For 12 crystals of space group P-6m2 I have put together the densities of states near the Fermi level below. None of these numbers are measured. They come from r2SCAN calculations run in VASP 6.6.1. The crystal structures themselves had been relaxed beforehand with a different method, PBEsol. I should add that the mean atomic mass was not calculated in the runs. You get it from the formula alone.

| crystal | DOS within 0.2 eV of the Fermi level (states/eV per atom) | mean atomic mass (u) |
|---|---|---|
| InAgAu2 | 0.272 | 154 |
| Ta3Te2Se | 0.715 | 146 |
| In2Ag3Au | 0.218 | 125 |
| Mn3Cr3Pt2 | 0.983 | 89 |
| HfRuN2 | 0.588 | 77 |
| Mg4AuAs3 | 0.279 | 65 |
| Mg4AgAs3 | 0.167 | 54 |
| Ca3ZrAs2C | 0.359 | 53 |
| In2NiSnO6 | 0.131 | 50 |
| Mg4CuAs3 | 0.101 | 48 |
| Mg3CuS4 | 0.139 | 33 |
| Na6CS | 0.177 | 23 |

The density of states near the Fermi level ranges from 0.101 states/eV per atom for Mg4CuAs3 up to 0.983 states/eV per atom for Mn3Cr3Pt2. The density of states near the Fermi level and the mean atomic mass mostly move together in this table, with a higher density of states near the Fermi level usually meaning a higher mean atomic mass. Compare Mn3Cr3Pt2 with InAgAu2: the density of states near the Fermi level is 0.983 states/eV per atom for Mn3Cr3Pt2 and 0.272 states/eV per atom for InAgAu2, so Mn3Cr3Pt2 has the higher density of states near the Fermi level. Even so, its mean atomic mass of 89 u is lower than the 154 u of InAgAu2. Another pair that does not fit is Ca3ZrAs2C and In2Ag3Au. Although Ca3ZrAs2C has the higher density of states near the Fermi level, at 0.359 states/eV per atom versus 0.218 states/eV per atom, its mean atomic mass is lower: 53 u against 125 u for In2Ag3Au. Look at Mg4CuAs3 0.101 states/eV per atom, Mg4AgAs3 0.167 states/eV per atom, Mg4AuAs3 0.279 states/eV per atom, where just one element goes down the periodic table within its group. The density of states near the Fermi level increases throughout. Averaged over the 4 crystals that contain magnesium, the density of states near the Fermi level is 0.172 states/eV per atom. For the remaining crystals the mean is 0.430 states/eV per atom.